We calculated the minimum direct gaps of 12 crystals that contain tungsten with SCAN, running the calculations in GPAW. The table gathers the results. The geometry of each crystal comes from an earlier relaxation with rev-vdW-DF2, a separate method. Note the difference in origin: the mean atomic mass follows from the formula, not from the calculations.

| crystal | structure | mean atomic mass (u) | minimum direct gap (eV) |
|---|---|---|---|
| WMoTe4 | P-6m2 | 131.7 | 1.0 |
| WMo3Te8 | P-6m2 | 124.4 | 1.0 |
| W3MoTe4Se4 | P3m1 | 122.8 | 0.6 |
| WMo3Te6Se2 | P3m1 | 116.3 | 0.7 |
| WMoTe2Se2 | P3m1 | 115.5 | 1.2 |
| WSe2 | P6_3/mmc | 113.9 | 1.6 |
| WMoTeSe3 | P3m1 | 107.4 | 0.9 |
| WMoTe2S2 | P3m1 | 99.9 | 1.4 |
| WMoTeS3 | P3m1 | 83.9 | 1.1 |
| WS2 | R3m | 82.7 | 1.9 |
| WS2 | P6_3/mmc | 82.7 | 1.8 |
| WMoO6 | Amm2 | 47.0 | 1.2 |

As a rough rule, crystals with a larger minimum direct gap tend to have a lower mean atomic mass. WSe2 and WMoTeS3 run against this tendency. WSe2 has the larger minimum direct gap of the two (1.6 eV and 1.1 eV), while its mean atomic mass is higher (113.9 u and 83.9 u). Judging by minimum direct gap alone, you might expect the trend to hold for WMoTe4 and WMo3Te6Se2, since WMoTe4 has the larger minimum direct gap (1.0 eV against 0.7 eV). It does not hold here either: the mean atomic mass of WMoTe4, 131.7 u, is higher than the 116.3 u found for WMo3Te6Se2. Averaged over the 9 crystals that contain molybdenum, the minimum direct gap is 1.0 eV, compared with 1.8 eV for the remaining crystals. It is worth remembering that not all of these crystals may be possible to make. Calculations like these cannot tell us that, and some exist only on paper.